This table lists the band gaps of 6 crystals of space group R-3c, as calculated with PBE0 in Quantum ESPRESSO 7.5. Before these calculations, all structures were relaxed with PBEsol. No calculation is involved in the mean atomic mass, which is taken from the formula.

| crystal | band gap (eV) | mean atomic mass (u) |
|---|---|---|
| Cs6Br4O | 3.8 | 103.0 |
| CdCO3 | 5.6 | 34.5 |
| CaCO3 | 7.9 | 20.0 |
| MgCO3 | 7.9 | 16.9 |
| BaCO3 | 6.9 | 39.5 |
| SrCO3 | 7.4 | 29.5 |

Crystals with a higher mean atomic mass mostly have a smaller band gap. BaCO3 and CdCO3 go against this tendency. The mean atomic mass of BaCO3 is higher (39.5 u against 34.5 u), but its band gap is larger (6.9 eV against 5.6 eV).